The table lists maximum shift of a host atom and outward shift of the neighbours for 12 point defects in crystals that contain tellurium, all calculated with PBE in VASP.

| crystal | crystal structure | defect | max. shift of a host atom (Å) | mean outward shift of neighbours (Å) |
|---|---|---|---|---|
| Li2ZrTeO6 | R3 | O vacancy (3-fold site), cell of 39 atoms | 0.959 | 0.12 |
| Cd4TeSe3 | P3m1 | Te vacancy, cell of 31 atoms | 0.711 | −0.27 |
| MgTe | wurtzite | Mg-on-Te antisite, −0.5% biaxial strain in the (0001) plane, cell of 36 atoms | 0.466 | 0.15 |
| Cd8TeSe7 | Cm | Cd vacancy (site 3 of 8), cell of 31 atoms | 0.412 | −0.19 |
| Pb2TeSe | Pm | Pb vacancy (site 1 of 6), cell of 23 atoms | 0.231 | 0.07 |
| Ge4SnTe4S | R3m | Ge vacancy (site 1 of 4), cell of 29 atoms | 0.165 | 0.07 |
| Mg4Te3S | P3m1 | Mg vacancy (site 2 of 4), cell of 31 atoms | 0.150 | 0.06 |
| ZnCd3Te4 | P3m1 | Cd-on-Zn antisite, cell of 32 atoms | 0.140 | 0.12 |
| FeTeSe | Pmn2_1 | Fe vacancy, cell of 23 atoms | 0.138 | 0.05 |
| CdPbTeSe | R3m | Te-on-Se antisite, −0.5% biaxial strain in the (0001) plane, cell of 28 atoms | 0.116 | 0.10 |
| Ge2Sb2Te5 | Cm | Sb-on-Te antisite (site 2 of 5), cell of 36 atoms | 0.090 | −0.04 |
| WTeS | – | S vacancy, sheet, cell of 35 atoms | 0.089 | −0.03 |

Across these crystals, the outward shift of the neighbours showed no clear dependence on the maximum shift of a host atom. A mean outward shift of the neighbours of −0.06 Å was found for the 4 crystals that contain cadmium, and of 0.06 Å for the others.